## Calculated density of states near the Fermi level and work function for films that contain molybdenum

This table records the density of states near the Fermi level and work function obtained for 10 films that contain molybdenum. All values were calculated with optB86b-vdW in VASP. Before these calculations, the structures had been relaxed with PBE.

```
crystal         crystal structure                     film  DOS within 0.2 eV of the Fermi level (states/eV per atom)  work function (eV)
TiMo(100)                    Cmmm                    9.5 Å                                                        1.4               3.888
MoP(11-20)                WC type                    8.1 Å                                                        0.9               4.770
W2MoSi6(100)                 C2/m                   17.8 Å                                                        0.3               4.913
FeWMo(001)                      –   13 Å, W at the surface                                                        0.9               5.400
FeMo2(001)                      –  13 Å, Mo at the surface                                                        0.9               5.119
WMoSi2As2(100)                  –   8 Å, As at the surface                                                        0.7               4.936
WMoSi2Ge2(100)                  –   8 Å, Ge at the surface                                                        0.6               4.601
Al2WMoSi2(100)                  –   8 Å, Al at the surface                                                        0.8               3.452
FeReMo(001)                     –  13 Å, Re at the surface                                                        1.0               5.473
HfMo(010)                    Cmmm                   14.7 Å                                                        1.1               4.162
```

The density of states near the Fermi level showed no clear dependence on work function across the table. Averaged over the 4 crystals that contain silicon, the density of states near the Fermi level was 0.6 states/eV per atom. For the remaining crystals the mean was 1.0 states/eV per atom.